Computed density and volume per atom for a set of crystals that contain vanadium

Listed below are density and volume per atom for 18 crystals that contain vanadium. None of the values is measured, since all come from SevenNet-0 calculations in SevenNet 0.13.0.

\begin{tabular}{lrrr}
\hline
crystal & structure & density (g/cm³) & volume per atom (Å³) \\
\hline
Ta3VC4 & C2/m & 12.4 & 10.74 \\
Ta2VC3 & Immm & 11.7 & 10.59 \\
TiTaVC3 & I4mm & 8.6 & 10.19 \\
VPb2SbO6 & Pmm2 & 8.4 & 13.48 \\
HfVNiSi2 & I-4m2 & 7.8 & 14.58 \\
V3Sb & Pm-3n & 7.6 & 14.96 \\
Nb3V3Ga2 & R32 & 7.6 & 15.66 \\
Ti4V4Mn4Fe3Co & I4mm & 7.1 & 12.32 \\
VAs & Pnma & 6.8 & 15.47 \\
V3Ga & P6\_3/mmc & 6.5 & 14.16 \\
ScNb2VB4 & Amm2 & 6.0 & 11.28 \\
HfTiV2O8 & C222 & 5.2 & 12.22 \\
NbVSi4 & C2/m & 5.1 & 13.91 \\
NbV3O8 & P2/m & 4.7 & 10.99 \\
VCrO4 & I4\_1md & 4.5 & 10.36 \\
V2AlO4 & Imma & 4.2 & 10.85 \\
VBO4 & Cmmm & 4.1 & 8.45 \\
Ti2NbVS8 & Pmmm & 3.5 & 19.55 \\
\hline
\end{tabular}

No systematic trend links the density to the volume per atom in this set. In g/cm³, density equals 1.6605 times the mean atomic mass in u divided by the volume per atom in Å³. Across the table, the density is highest for Ta3VC4 and lowest for Ti2NbVS8. The two values are 12.4 g/cm³ and 3.5 g/cm³.